The following table covers 20 films with (11-20) faces that contain sulfur. The electron affinity, surface energy, band gap and mean nearest-neighbour distance given there were calculated in the unnamed plane-wave code with PBEsol.

```
crystal            crystal structure    film  electron affinity (eV)  surface energy (J/m²)  band gap (eV)  mean nearest-neighbour distance (Å)
Cd3SeS2(11-20)                 P-3m1   7.7 Å                     4.9                  0.597          0.185                               2.5606
ScInS2(11-20)               P6_3/mmc   3.7 Å                     3.5                  0.523          1.909                               2.5634
Pb5TeSeS3(11-20)                 R3m   6.4 Å                     4.0                  0.504          0.554                               2.7147
In2S3(11-20)                    R-3c   6.6 Å                     5.3                  0.491          0.839                               2.5004
MgZn4Se4S(11-20)                 R3m   6.0 Å                     3.6                  0.454          2.158                               2.3712
MgZn2CdS4(11-20)                P3m1   7.8 Å                     3.7                  0.451          2.431                               2.3150
Zn4SeS3(11-20)                  P3m1   9.6 Å                     3.6                  0.428          2.339                               2.2927
MgZnCd2S4(11-20)                P3m1  10.0 Å                     4.0                  0.421          2.077                               2.3889
AlAgS2(11-20)                   P3m1  15.7 Å                     4.3                  0.420          1.524                               2.3391
KBiS2(11-20)                    R-3m  12.3 Å                     2.7                  0.403          1.777                               2.7436
Zn2Cd2SeS3(11-20)                R3m   8.0 Å                     4.1                  0.397          1.801                               2.3639
Mg2TeS(11-20)                   P3m1   8.6 Å                     3.3                  0.348          2.511                               2.5196
Zn2SeS(11-20)                   P3m1   3.9 Å                     3.2                  0.344          2.955                               2.2714
InCdSbS(11-20)                   R3m  11.0 Å                     4.1                  0.298          0.831                               2.5822
Zn4TeSe2S(11-20)                P3m1   8.0 Å                     3.6                  0.285          1.992                               2.3681
Cd5TeSeS3(11-20)                 R3m   4.2 Å                     3.7                  0.280          2.026                               2.4984
GaInS3(11-20)                    R3c  12.7 Å                     5.2                  0.264          1.421                               2.2938
Zn3Hg2S5(11-20)                  R3m   3.9 Å                     3.9                  0.264          2.014                               2.2975
Cd4As2S(11-20)                  P3m1   8.9 Å                     4.3                  0.220          0.864                               2.4980
Hg2SeS(11-20)                   P3m1   4.2 Å                     4.1                  0.149          1.308                               2.4776
```

In the table, Zn2SeS(11-20) has the largest band gap and Cd3SeS2(11-20) the smallest band gap, with values of 2.955 eV and 0.185 eV respectively. Crystals with a larger band gap tend, on the whole, to have a smaller electron affinity. This does not hold for MgZn2CdS4(11-20) and KBiS2(11-20). The band gap of MgZn2CdS4(11-20) is larger, at 2.431 eV against 1.777 eV, but its electron affinity is larger, at 3.7 eV against 2.7 eV. Comparing AlAgS2(11-20) with Pb5TeSeS3(11-20) gives a further counterexample: the band gap is 1.524 eV for AlAgS2(11-20) and 0.554 eV for Pb5TeSeS3(11-20), whereas the electron affinity is 4.3 eV for AlAgS2(11-20) and 4.0 eV for Pb5TeSeS3(11-20), so the electron affinity of AlAgS2(11-20) is larger despite its larger band gap. In2S3(11-20) and InCdSbS(11-20) have nearly the same band gap (0.839 eV and 0.831 eV) but clearly different values of electron affinity (5.3 eV and 4.1 eV).